The table lists formation energy and volume per atom for 17 crystals that contain chromium, calculated with PBE+U in VASP 6.6.1.

| crystal | structure | formation energy (eV/atom) | volume per atom (Å³) |
|---|---|---|---|
| SrCr4Cu3O12 | Im-3 | -1.88 | 10.2 |
| Cr2AgPbF9 | C2/c | -2.70 | 14.1 |
| NdCrTeO6 | P-31c | -2.52 | 13.4 |
| Ba3CrO4F | I4/mcm | -2.95 | 17.8 |
| SrCr3Fe4O12 | Im-3 | -1.91 | 10.7 |
| CaDy2Cr2O7 | I4/mmm | -3.13 | 12.1 |
| MgCr8Fe3O16 | P-4m2 | -2.29 | 11.1 |
| KNaCrF6 | P6_3mc | -2.90 | 14.8 |
| CsRb2CrO3 | P2_13 | -1.70 | 25.5 |
| Sr4CrReO8 | P4/mmm | -2.76 | 14.1 |
| Ba2MgCr3O9 | Fmm2 | -2.38 | 11.9 |
| Cr2S3O9 | P6_3/m | -1.86 | 14.0 |
| LiCr8O13 | R-3 | -2.18 | 11.1 |
| Ca3LaCr2O8 | Amm2 | -3.00 | 12.6 |
| LiCrCu2O3 | P4_2/mnm | -1.31 | 11.3 |
| MnCrO4 | Cmcm | -1.88 | 13.5 |
| KBaCrO3 | Cmce | -2.27 | 18.7 |

Among these crystals, CsRb2CrO3 has the largest volume per atom, 25.5 Å³, and SrCr4Cu3O12 has the smallest, 10.2 Å³. Sorting the crystals by formation energy does not bring any clear order into their volumes per atom. MgCr8Fe3O16 and KBaCrO3 have nearly the same formation energy (-2.29 eV/atom and -2.27 eV/atom), yet their volumes per atom differ clearly: 11.1 Å³ and 18.7 Å³.

These results do not tell us whether all of the crystals can be made. Some of them exist only on paper.